Calculations with PBE in CP2K gave the elastic constant C12, shear modulus and minimum direct gap of 7 crystals that contain zinc, which are collected in this table.

```
crystal          C12 (GPa)  shear modulus (GPa)  minimum direct gap (eV)
HfZnO3 (R3c)           129                81.69                    3.433
ZnCd2Se3 (P3m1)         34                17.26                    0.502
CdZnS2 (R3m)            42                22.62                    1.216
ZnF2 (rutile)           76                32.37                    3.423
Zn2SeS (P-4m2)          29                29.70                    1.419
Zn3Se2S (I-4m2)         28                28.74                    1.276
YZnGaO4 (R3m)          102                57.12                    2.343
```

The calculated shear modulus was highest for HfZnO3 (81.69 GPa) and lowest for ZnCd2Se3 (17.26 GPa). The shear modulus tended to follow the minimum direct gap. Crystals whose minimum direct gap was larger generally showed a higher shear modulus. ZnF2 and YZnGaO4 went against this. With a minimum direct gap of 3.423 eV, ZnF2 exceeded YZnGaO4, at 2.343 eV, yet the shear modulus of ZnF2 was 32.37 GPa and thus lower than the 57.12 GPa of YZnGaO4. A mean shear modulus of 25.23 GPa was found for the 3 crystals that contain selenium, compared with 48.45 GPa for the remaining ones. For HfZnO3 the minimum direct gap was 3.433 eV and the shear modulus 81.69 GPa. For ZnF2 the minimum direct gap was almost the same, 3.423 eV, while the shear modulus was clearly different, 32.37 GPa.